**Table of gap between filled and empty levels and defect formation energy for point defects in crystals that contain sulfur**

This table gives the gap between filled and empty levels and defect formation energy for 10 point defects in crystals that contain sulfur. The values come from calculations with PBEsol, done in VASP 6.6.1.

| crystal | crystal structure | defect | gap between filled and empty levels (eV) | defect formation energy (eV) |
|---|---|---|---|---|
| MgSc2S4 | spinel | Sc-on-Mg antisite, cell of 28 atoms | 0.00 | -0.37 |
| SnSb2Te2S2 | – | S-on-Te antisite (next to 3 Sb), sheet, cell of 28 atoms | 0.31 | -0.21 |
| Cd4TeSeS2 | R3m | Se-on-S antisite (site 2 of 2), cell of 32 atoms | 0.00 | 0.07 |
| AgBiS2 | R-3m | Ag vacancy, cell of 27 atoms | 0.00 | 0.18 |
| MgZr2PbS6 | Pmm2 | Pb interstitial, cell of 31 atoms | 0.40 | 0.23 |
| Zn3Cd3Te4S2 | P3m1 | S interstitial, cell of 37 atoms | 0.03 | 0.98 |
| Mg3ZnS4 | Pm-3m | Zn interstitial, cell of 33 atoms | 0.02 | 1.98 |
| LiHS | Pmc2_1 | S vacancy (site 2 of 2), cell of 23 atoms | 3.49 | 2.24 |
| MgCd2S3 | P3m1 | S vacancy (next to 4 Cd), cell of 23 atoms | 1.35 | 2.76 |
| Mg2Zn4Te3S3 | P3m1 | Te vacancy (site 3 of 3), cell of 35 atoms | 0.55 | 2.92 |

- The defect formation energy ranges from -0.37 eV for the Sc-on-Mg antisite in MgSc2S4 to 2.92 eV for the Te vacancy in Mg2Zn4Te3S3.
- The table shows a link between the two properties. A larger gap between filled and empty levels mostly comes with a higher defect formation energy.
- The S-on-Te antisite in SnSb2Te2S2 and the Ag vacancy in AgBiS2 go against this tendency. The gap between filled and empty levels of the S-on-Te antisite in SnSb2Te2S2 is larger, 0.31 eV against 0.00 eV. Yet its defect formation energy is lower, -0.21 eV against 0.18 eV.
- The Pb interstitial in MgZr2PbS6 is another exception. Its gap between filled and empty levels is larger than that of the Zn interstitial in Mg3ZnS4, at 0.40 eV against 0.02 eV. Yet its defect formation energy is lower, at 0.23 eV against 1.98 eV.
- Among the crystals, 3 contain zinc. Their mean defect formation energy is 1.96 eV, against 0.70 eV for the rest.